### Table of band gaps: crystals that contain oxygen

This table holds the band gaps of 12 crystals that contain oxygen, calculated with PBE+D3(BJ) in VASP 6.6.1. Before these calculations I had relaxed all crystal structures with PBEsol. The mean atomic mass needs no calculation beyond the formula itself.

```
crystal             band gap (eV)  mean atomic mass (u)
CuBiTeO (P4/nmm)              0.0                104.03
Ba2CuO3 (Immm)                0.0                 64.37
Li3AlGa2SO5 (P1)              3.2                 24.94
CdO (rock salt)               0.0                 64.20
SnO2 (rutile)                 1.0                 50.24
MgZn2Cd3O6 (P3m1)             0.4                 49.02
Li12Bi4SO11 (Amm2)            0.0                 40.26
SnSiO4 (C222_1)               3.1                 35.13
Ba2LaCu3O7 (Pmmm)             0.0                 55.09
SiO2 (P6_222)                 5.6                 20.03
AlInO3 (R3c)                  2.5                 37.96
CdBiBrO2 (P2_1/m)             2.6                 86.66
```

Taking only the 3 crystals that contain copper, I get a mean band gap of 0.0 eV, against 2.0 eV for all other entries. Sorting by band gap roughly reverses the order by mean atomic mass, since larger band gaps tend to come with lower mean atomic masses. I note CdBiBrO2 against Li12Bi4SO11 as an exception: the band gap is 2.6 eV vs. 0.0 eV, so the band gap of CdBiBrO2 is larger, while its mean atomic mass, 86.66 u, is higher than the 40.26 u I get for Li12Bi4SO11.